The table lists the calculated densities of 11 crystals that contain sulfur, obtained with r2SCAN in VASP. Mean atomic masses are obtained from the formulas alone and are not results of the calculations.

```
crystal            mean atomic mass (u)  density (g/cm³)
BeCu2SiS4 (I-42m)                    37             3.66
Zn2S3 (P-3m1)                        45             4.33
ZnS (P6_3mc)                         49             4.13
ZrS2 (fluorite)                      52             4.21
Y2CoS4 (spinel)                      52             3.68
SbS (R-3m)                           77             5.64
WS2 (Pn-3m)                          83             6.08
TbS (rock salt)                      95             7.36
WS (CsCl type)                      108            12.74
PbS (CsCl type)                     120             8.23
Hg2S (P6/mmm)                       144             9.95
```

Among these crystals, WS has the highest density, at 12.74 g/cm³, and BeCu2SiS4 the lowest density, at 3.66 g/cm³. As a tendency, a higher density is found together with a higher mean atomic mass. Y2CoS4 runs against this tendency: its mean atomic mass is higher than that of Zn2S3 (52 u vs. 45 u), but its density is lower (3.68 g/cm³ vs. 4.33 g/cm³). With a volume per atom of 23.51 Å³ against 17.39 Å³ for Zn2S3, Y2CoS4 has the lower density even though its atoms are heavier.